## Crystals of four elements compared by effective hole mass and band gap

Calculations with PBE in CP2K provide the effective hole mass and band gap of the 12 crystals of four elements shown in the table below. Relaxation of the crystal structures was carried out in advance with r2SCAN. It should be kept in mind that the mean atomic mass is determined by the formula, not by the calculations.

| crystal | mean atomic mass (u) | hole mass (mₑ) | band gap (eV) |
|---|---|---|---|
| ZrHfGe2O6 (Amm2) | 51.10 | 0.8 | 2.54 |
| LaMgScO4 (I4mm) | 38.88 | 2.4 | 2.70 |
| ZrSnPb2Se6 (Cm) | 109.82 | 1.1 | 0.71 |
| Si6GeSnO16 (C2) | 25.66 | 2.9 | 4.16 |
| MgCdSn2O6 (R3) | 47.01 | 2.2 | 1.75 |
| Al3Ga3Sb4As2 (Cm) | 77.25 | 0.1 | 0.43 |
| Ba2NbBiO6 (I4/m) | 67.25 | 0.4 | 2.19 |
| MgSc2SnO6 (Imm2) | 32.89 | 1.3 | 1.64 |
| BaZr2SnO6 (Cmcm) | 53.45 | 0.7 | 2.50 |
| BaHf2SnO6 (P4/mmm) | 70.90 | 0.5 | 2.82 |
| Mg2ZnCd3O6 (Cm) | 45.60 | 0.5 | 0.61 |
| Y2TaNbO8 (P2) | 48.30 | 1.8 | 3.55 |

The mean atomic mass and the effective hole mass move in opposite directions in most cases, though not in every pair of crystals. One departure concerns ZrSnPb2Se6 and Mg2ZnCd3O6. With a mean atomic mass of 109.82 u, ZrSnPb2Se6 exceeds Mg2ZnCd3O6 (45.60 u), while its effective hole mass, at 1.1 mₑ, is larger than that of Mg2ZnCd3O6, at 0.5 mₑ. Separating out the 3 crystals that contain barium gives a mean effective hole mass of 0.5 mₑ for this group and 1.5 mₑ for the others. Si6GeSnO16 stands at the upper end of the range, with an effective hole mass of 2.9 mₑ, and Al3Ga3Sb4As2 at the lower end, with 0.1 mₑ.

Band gaps calculated with PBE are usually smaller than measured ones. These calculations leave open whether each crystal can be prepared. Some of the structures considered are known only on paper.